For 14 crystals that contain phosphorus, we calculated the density and volume per atom with MACE-MPA-0+D3(BJ), using MACE. The results are collected in the following table. Unlike the other columns, the mean atomic mass is simply worked out from the formula.

| crystal | structure | density (g/cm³) | volume per atom (Å³) | mean atomic mass (u) |
|---|---|---|---|---|
| Zn2Sn2Sb3P | C2 | 5.562 | 28.53 | 95.6 |
| In5As3P2 | R3m | 5.186 | 27.56 | 86.1 |
| ZnInPTe | R3m | 5.213 | 26.98 | 84.7 |
| Ga4SbAsP2 | R3m | 4.892 | 22.80 | 67.2 |
| In4PN3 | P-43m | 6.281 | 17.59 | 66.5 |
| Al3Ga3Sb2As3P | P31m | 4.538 | 24.07 | 65.8 |
| Al2GaSbAsP | P1 | 4.139 | 23.49 | 58.6 |
| Al3Ga3SbAs3P2 | P31m | 4.246 | 22.77 | 58.2 |
| AlInP2 | F-43m | 3.688 | 22.93 | 50.9 |
| Al2GaIn2P5 | Pm | 3.765 | 22.42 | 50.8 |
| AlGaAsP | P3m1 | 3.908 | 21.52 | 50.7 |
| Mg2PBr | P-6m2 | 2.793 | 23.71 | 39.9 |
| Al3AsP2 | Cc | 2.879 | 20.93 | 36.3 |
| GaBP2 | P3m1 | 3.903 | 15.16 | 35.6 |

Zn2Sn2Sb3P has the largest volume per atom of all entries (28.53 Å³), while GaBP2 has the smallest (15.16 Å³). In most cases, the crystal with the larger volume per atom also has the higher mean atomic mass. An exception: Mg2PBr has a volume per atom of 23.71 Å³ and In4PN3 one of 17.59 Å³, so the volume per atom of Mg2PBr is larger. Even so, the mean atomic mass of Mg2PBr (39.9 u) is lower than that of In4PN3 (66.5 u).